Computed values for crystals that contain selenium: formation energy, density and mean nearest-neighbour distance

This table gives calculated values of the formation energy, density and mean nearest-neighbour distance for 16 crystals that contain selenium. The calculations were carried out with SevenNet-l3i5 in SevenNet 0.13.0.

| crystal | structure | formation energy (eV/atom) | density (g/cm³) | mean nearest-neighbour distance (Å) |
|---|---|---|---|---|
| Pt4SeS3 | Pm-3m | 0.1176 | 11.59 | 2.5768 |
| Cd4Fe2Te3Se3 | Pm | -0.2991 | 5.41 | 2.6286 |
| Zn2HgTe2Se | P3m1 | -0.3940 | 6.15 | 2.6303 |
| NaAuSe | Cmme | -0.5101 | 4.94 | 2.5539 |
| NbCu3Se4 | P-43m | -0.5231 | 5.35 | 2.4692 |
| BaCuSnSe4 | I4mm | -0.5423 | 5.42 | 2.7595 |
| SrCaSn2Se6 | P4/mmm | -0.6136 | 4.81 | 2.8350 |
| Mg2Zn5SeS6 | R3m | -0.9474 | 3.57 | 2.3854 |
| Zn4SeO3 | Amm2 | -1.0828 | 5.25 | 2.0484 |
| NbSe2F | P4/mmm | -1.0836 | 4.25 | 2.3029 |
| Zr3HfSe8 | I-42m | -1.0930 | 6.18 | 2.7044 |
| Na3CaLuSe4 | P-43m | -1.2502 | 3.61 | 2.7863 |
| Mg2SeS | P6_3mc | -1.3248 | 2.65 | 2.5009 |
| TiSe2O6 | P2_1/c | -1.5188 | 3.69 | 1.7523 |
| Sr4Te3Se | Pm-3m | -1.8035 | 4.64 | 3.3129 |
| Mg3SeO2 | P-3m1 | -1.8836 | 3.81 | 2.3129 |

The density and the formation energy tend to rise together: most crystals with a higher density also have a higher formation energy. The comparison of Zr3HfSe8 with NaAuSe runs against this pattern. Although Zr3HfSe8 has a higher density (6.18 g/cm³ versus 4.94 g/cm³), its formation energy of -1.0930 eV/atom is lower than that of NaAuSe (-0.5101 eV/atom). Another case that runs against the tendency involves Sr4Te3Se and Mg2Zn5SeS6. The density is higher for Sr4Te3Se, at 4.64 g/cm³, than for Mg2Zn5SeS6, at 3.57 g/cm³, whereas the formation energy is lower for Sr4Te3Se (-1.8035 eV/atom) than for Mg2Zn5SeS6 (-0.9474 eV/atom). The mean formation energy is -1.4951 eV/atom among the 3 crystals that contain oxygen and -0.7898 eV/atom among those that do not. The values of formation energy span the interval between Mg3SeO2, at -1.8836 eV/atom, and Pt4SeS3, at 0.1176 eV/atom. Whether all of these crystals can be prepared is not something calculations of this kind can show. Some of them have so far been described only in theory.